## Band gap and electron affinity of films with (11-20) faces that contain chlorine

In the table, 16 films with (11-20) faces that contain chlorine are given with their band gap and electron affinity, which were obtained from PBEsol calculations in GPAW 26.7.0.

```
crystal           crystal structure                    film  band gap (eV)  electron affinity (eV)
Na3YCl6(11-20)                  R-3                   3.5 Å          4.524                    2.18
K2BrCl(11-20)                  R-3m                   9.0 Å          4.114                    1.58
Li2HCl(11-20)                  R-3m                  11.6 Å          3.569                    1.77
Na2HCl(11-20)                  R-3m                   7.4 Å          3.322                    1.46
Na4H2BrCl(11-20)                  –  7 Å, Br at the surface          3.313                    1.69
Na4H2ClF(11-20)                   –   7 Å, F at the surface          2.917                    1.05
LiAgCl2(11-20)                 R-3m                   7.4 Å          2.519                    3.34
CsBiClF5(11-20)                   –  8 Å, Cl at the surface          2.450                    5.94
LiCuBrCl(11-20)                P3m1                   9.7 Å          2.110                    3.08
CuAgBrCl(11-20)                P3m1                   4.0 Å          1.484                    3.64
Ca2SbCl(11-20)                 P3m1                  11.4 Å          1.226                    2.76
Cd2PCl(11-20)                   R3m                   8.6 Å          1.009                    4.38
ZnCdNCl(11-20)                  R3m                   5.2 Å          0.971                    4.06
Mg2AsCl(11-20)                  R3m                   8.7 Å          0.885                    4.40
PbHCl(11-20)               P6_3/mmc                   7.8 Å          0.844                    3.57
Ag2BrCl(11-20)                 R-3m                   5.9 Å          0.580                    4.87
```

When the crystals are compared by electron affinity, those with the larger values are mostly found to have a smaller band gap. This does not hold for every pair. CsBiClF5(11-20) has a larger electron affinity than PbHCl(11-20) (5.94 eV against 3.57 eV), but a larger band gap (2.450 eV against 0.844 eV). For Na3YCl6(11-20), a band gap of 4.524 eV is calculated, which is the largest in the table. The smallest band gap is that of Ag2BrCl(11-20), 0.580 eV. A mean band gap of 3.519 eV is found for the 4 crystals that contain sodium, compared with 1.813 eV for the rest.